Density, longitudinal speed of sound and lattice parameter a for a set of crystals of the Cu3Au type

For each of 13 crystals of the Cu3Au type, the table lists the density, longitudinal speed of sound and lattice parameter a. These are computed values, obtained with PBE as implemented in VASP 6.6.1.

| crystal | density (g/cm³) | longitudinal speed of sound (km/s) | a (Å) |
|---|---|---|---|
| NiCu3 | 8.885 | 4.986 | 3.598 |
| CuPd3 | 10.926 | 4.571 | 3.875 |
| NbRh3 | 11.328 | 6.322 | 3.890 |
| TaRh3 | 13.793 | 5.823 | 3.892 |
| TaRu3 | 13.585 | 5.775 | 3.897 |
| MnPt3 | 17.563 | 4.398 | 3.926 |
| AgPd3 | 11.191 | 4.281 | 3.987 |
| AuPd3 | 13.445 | 4.078 | 3.995 |
| CoAu3 | 16.212 | 3.130 | 4.053 |
| TaCd3 | 10.829 | 3.887 | 4.299 |
| LiCd3 | 6.838 | 2.854 | 4.372 |
| LuIn3 | 8.763 | 3.104 | 4.617 |
| YPb3 | 10.035 | 2.483 | 4.899 |

Crystals with a higher longitudinal speed of sound mostly have a smaller lattice parameter a. One exception is NbRh3. Its longitudinal speed of sound is higher than that of NiCu3 (6.322 km/s against 4.986 km/s), and still its lattice parameter a, at 3.890 Å, is larger than that of NiCu3, at 3.598 Å. The series CuPd3 4.571 km/s, AgPd3 4.281 km/s, AuPd3 4.078 km/s replaces one element by the next heavier member of its group each time. The longitudinal speed of sound drops with every replacement. Averaged over the 3 crystals that contain tantalum, the longitudinal speed of sound is 5.162 km/s. The remaining crystals give a mean of 4.021 km/s.